Here we give the mean nearest-neighbour distance, elastic constant C13 and elastic constant C12 for 11 crystals of space group R-3m. These are calculated values, obtained with PET-OMat-S in UPET.

```
crystal       mean nearest-neighbour distance (Å)  C13 (GPa)  C12 (GPa)
Zr2Si3GeN8                                 1.9670     135.67     223.98
ZnSiN2                                     2.0032      97.87     139.96
YbMnO2                                     2.3129      57.19     101.76
Hf2SiC                                     2.4144     107.23     107.39
Fe3Ni2                                     2.4176      82.60     133.41
CoNi2Cu                                    2.4717      99.58     124.88
PtSn3Se8                                   2.6278      16.92      16.98
Zn4CdFeAu2                                 2.6569      66.81      85.05
CuPTe2                                     2.7879      53.32      49.65
Pb2TeS                                     3.0947      32.01      23.87
Sr10As5Br4Cl                               3.1549      14.66      16.41
```

At the two ends of the mean nearest-neighbour distance range stand Sr10As5Br4Cl, at the top with 3.1549 Å, and Zr2Si3GeN8, at the bottom with 1.9670 Å. There is a general trend for the mean nearest-neighbour distance to fall as the elastic constant C12 rises, although it does not hold for every crystal. Fe3Ni2 goes against the trend when set beside YbMnO2. Its elastic constant C12 is higher, 133.41 GPa against 101.76 GPa, while its mean nearest-neighbour distance is larger, 2.4176 Å against 2.3129 Å.